### Results for cobalt vacancies: maximum shift of a host atom and outward shift of the neighbours

Calculations with MEAM in LAMMPS give the maximum shift of a host atom and outward shift of the neighbours listed below for 9 cobalt vacancies.

| crystal | crystal structure | defect | max. shift of a host atom (Å) | mean outward shift of neighbours (Å) |
|---|---|---|---|---|
| FeCo | C2/m | Co vacancy (14-fold site), cell of 23 atoms | 0.097 | −0.027 |
| FeCo2Ni | P3m1 | Co vacancy (next to 9 Co and 3 Fe), cell of 35 atoms | 0.034 | −0.011 |
| Al9Co7 | Pm-3m | Co vacancy (site 2 of 3), cell of 31 atoms | 0.081 | −0.070 |
| Co5Ni4 | I4/mmm | Co vacancy (next to 8 Co and 4 Ni), cell of 26 atoms | 0.018 | −0.005 |
| Fe5Co3 | Im-3m | Co vacancy, cell of 31 atoms | 0.055 | −0.055 |
| CoPd3 | Cu3Au type | Co vacancy, cell of 31 atoms | 0.012 | 0.012 |
| MnCoNi6 | P4/mmm | Co vacancy, cell of 31 atoms | 0.017 | −0.012 |
| AlCo | CsCl type | Co vacancy, cell of 31 atoms | 0.065 | −0.065 |
| Al3Co2Ni | P-3m1 | Co vacancy, cell of 35 atoms | 0.089 | −0.046 |

On the whole, a larger maximum shift of a host atom goes together with a smaller outward shift of the neighbours in this table. An exception is found in the Co vacancy in FeCo and the Co vacancy in AlCo: although the maximum shift of a host atom of the Co vacancy in FeCo is larger (0.097 Å against 0.065 Å), its outward shift of the neighbours is larger than that of the Co vacancy in AlCo (−0.027 Å against −0.065 Å).